**Calculated change in volume per atom, distance to the site's neighbours and density of states near the Fermi level of point defects in crystals that contain oxygen**

Below are the change in volume per atom, distance to the site's neighbours and density of states near the Fermi level of 8 point defects in crystals that contain oxygen. The values come from PBE calculations done in VASP, not from measurement.

| crystal | crystal structure | defect | change in volume (%) | mean distance to neighbours (Å) | DOS within 0.4 eV of the Fermi level (states/eV per atom) |
|---|---|---|---|---|---|
| TiRuO4 | P-42_1m | 12.5% N | 2.343 | 2.0781 | 0.531 |
| ZrNbO4 | P-4m2 | F-doped, cell of 24 atoms | 2.805 | 2.0864 | 0.473 |
| CoPdO2 | R-3m | Al-doped, cell of 28 atoms | 0.108 | 1.9020 | 0.309 |
| IrWO4 | Cmmm | Ta-doped, cell of 24 atoms | 0.600 | 2.0173 | 0.275 |
| Sr2CuO3 | Immm | 10% Y | -1.414 | 2.4258 | 0.181 |
| CuBiTeO | P4/nmm | F-doped, cell of 32 atoms | 0.555 | 2.5286 | 0.163 |
| Ag5Pb2O6 | P-31m | Sn-doped, cell of 26 atoms | -1.829 | 2.1383 | 0.126 |
| Na2TaZnO4 | P-6m2 | 25% N | -5.697 | 2.0589 | 0.120 |

The density of states near the Fermi level and the change in volume per atom broadly follow each other in this table: where one is higher, the other is mostly larger. Against the tendency, the change in volume per atom of TiRuO4 with 12.5% N is smaller than that of F-doped ZrNbO4 (2.343 % against 2.805 %), even though TiRuO4 with 12.5% N has the higher density of states near the Fermi level (0.531 states/eV per atom against 0.473 states/eV per atom).